The 11 crystals of space group P2_1/m in the table below are compared by their minimum direct gap and volume per atom, which were computed with the unnamed code at the PBE level. The column for mean atomic mass follows from the formula alone and is therefore not a calculated result.

| crystal | minimum direct gap (eV) | volume per atom (Å³) | mean atomic mass (u) |
|---|---|---|---|
| BeGa2O4 | 2.797 | 11.63 | 30.35 |
| Zr2N2O | 1.576 | 12.93 | 45.29 |
| Y2Si2O7 | 5.342 | 13.19 | 31.45 |
| TaVO5 | 1.809 | 13.27 | 44.56 |
| SiGeSnN4 | 1.602 | 13.33 | 39.35 |
| Y2O3 | 2.877 | 13.93 | 45.16 |
| RbPH2O4 | 5.150 | 14.13 | 22.81 |
| TaNbO5 | 2.960 | 14.22 | 50.55 |
| PbSeO3 | 2.820 | 16.90 | 66.83 |
| NaBiO2 | 1.798 | 19.10 | 65.99 |
| Cs6InAs3 | 0.567 | 42.76 | 113.70 |

The two ends of the range of volume per atom are Cs6InAs3, with the largest volume per atom of 42.76 Å³, and BeGa2O4, with the smallest volume per atom of 11.63 Å³. Crystals with a higher mean atomic mass tend to have a larger volume per atom as well, although this is a general tendency and not a strict rule. When Zr2N2O and RbPH2O4 are compared, the tendency is reversed: Zr2N2O has the higher mean atomic mass, 45.29 u against 22.81 u, yet its volume per atom is smaller, 12.93 Å³ against 14.13 Å³.